Table entries give the volume per atom, density and band gap for 10 crystals that contain mercury. These values come from r2SCAN calculations carried out in VASP. The mean atomic mass is not a calculated result. It follows directly from the chemical formula.

| crystal | structure | volume per atom (Å³) | density (g/cm³) | mean atomic mass (u) | band gap (eV) |
|---|---|---|---|---|---|
| HgSn5Se6 | C2/m | 26.63 | 6.59 | 105.7 | 0.000 |
| Hg2SeS | P3m1 | 27.91 | 7.62 | 128.1 | 0.000 |
| Mg2ZnCdHg2Te6 | Pmm2 | 33.67 | 5.73 | 116.1 | 1.055 |
| CdHg4Te4Se | P1 | 34.23 | 7.30 | 150.4 | 0.000 |
| Zn3Hg2Te5 | I-4m2 | 31.22 | 6.57 | 123.5 | 0.589 |
| Hg3SeS2 | Cm | 27.33 | 7.54 | 124.1 | 0.000 |
| Zn2Hg2SnS5 | Imm2 | 23.84 | 5.65 | 81.1 | 0.872 |
| MgHgS2 | R3m | 24.29 | 4.94 | 72.3 | 1.129 |
| Zn3HgTe2S2 | P3m1 | 25.48 | 5.83 | 89.5 | 0.000 |
| Na2HgO2 | I4/mmm | 15.23 | 6.08 | 55.7 | 2.057 |

With densities of 5.73 g/cm³ and 5.83 g/cm³, Mg2ZnCdHg2Te6 and Zn3HgTe2S2 are close in density. In band gap they are far apart, at 1.055 eV and 0.000 eV. In general, the band gap falls as the density rises, though not in every case. The tendency does not hold for Na2HgO2 and Zn2Hg2SnS5: Na2HgO2 has the higher density, 6.08 g/cm³ against 5.65 g/cm³, but a larger band gap, 2.057 eV against 0.872 eV. Zn3Hg2Te5 and Zn3HgTe2S2 form a second exception. Zn3Hg2Te5 has the higher density of the two, at 6.57 g/cm³ against 5.83 g/cm³. Its band gap, however, is larger than that of Zn3HgTe2S2, at 0.589 eV against 0.000 eV. A mean band gap of 0.000 eV is found for the 4 crystals that contain selenium. The rest of the table gives a mean of 0.950 eV.

These calculations say nothing about whether every crystal listed can be made. Some of the crystals exist only on paper.